## Calculated band gap and ionisation energy of films with (10-10) faces

The 10 films with (10-10) faces in the table are listed with their band gap and ionisation energy. These were obtained from calculations with PBE in Quantum ESPRESSO.

| crystal | crystal structure | film | band gap (eV) | ionisation energy (eV) |
|---|---|---|---|---|
| Rb2SnF6(10-10) | P-3m1 | 21.4 Å | 5.229 | 7.42 |
| LiI(10-10) | wurtzite | 11.9 Å | 4.386 | 6.57 |
| BN(10-10) | wurtzite | 13.3 Å | 3.881 | 6.48 |
| SiO2(10-10) | R32 | 9.3 Å | 3.769 | 7.89 |
| AlN(10-10) | – | 14 Å, Al at the surface | 2.696 | 5.63 |
| Al4GaN5(10-10) | – | 14 Å, Ga at the surface | 2.452 | 5.87 |
| Si5PbC6(10-10) | P31m | 14.4 Å | 1.573 | 5.88 |
| GaP(10-10) | wurtzite | 10.1 Å | 1.472 | 5.26 |
| ScGa3N4(10-10) | – | 11 Å, Sc at the surface | 1.302 | 3.52 |
| GaInBiI(10-10) | P6_3mc | 13.2 Å | 0.285 | 4.80 |

The ionisation energy ranges from 3.52 eV for ScGa3N4(10-10) to 7.89 eV for SiO2(10-10). A larger band gap generally goes with a higher ionisation energy. An exception: LiI(10-10), with a larger band gap than SiO2(10-10) (4.386 eV against 3.769 eV), has an ionisation energy of 6.57 eV, which is lower than the 7.89 eV of SiO2(10-10).